### Mean nearest-neighbour distance, formation energy and density of crystals of space group Fd-3m

Listed below are mean nearest-neighbour distance, formation energy and density of 9 crystals of space group Fd-3m. Every value was calculated with MACE-MPA-0 using MACE 0.3.16.

```
crystal   mean nearest-neighbour distance (Å)  formation energy (eV/atom)  density (g/cm³)
Si3Sb4                                  2.669                       0.320              5.1
CoRh                                    2.640                       0.076             10.3
NaIn                                    3.226                      -0.145              4.4
In3Te4                                  2.925                      -0.298              5.8
Pb2As2O7                                2.055                      -1.183              7.8
Si2Bi2O7                                1.948                      -2.023              7.9
LiGaO2                                  2.053                      -2.105              5.0
Lu2Ti2O7                                2.019                      -3.509              7.3
Nd2Zr2O7                                2.179                      -3.572              6.2
```

As a rule, a higher formation energy goes with a larger mean nearest-neighbour distance in this table. Compare Si2Bi2O7 with Nd2Zr2O7: Si2Bi2O7 has the higher formation energy, -2.023 eV/atom against -3.572 eV/atom, and still its mean nearest-neighbour distance (1.948 Å) is smaller than that of Nd2Zr2O7 (2.179 Å). The mean nearest-neighbour distance is largest for NaIn (3.226 Å) and smallest for Si2Bi2O7 (1.948 Å).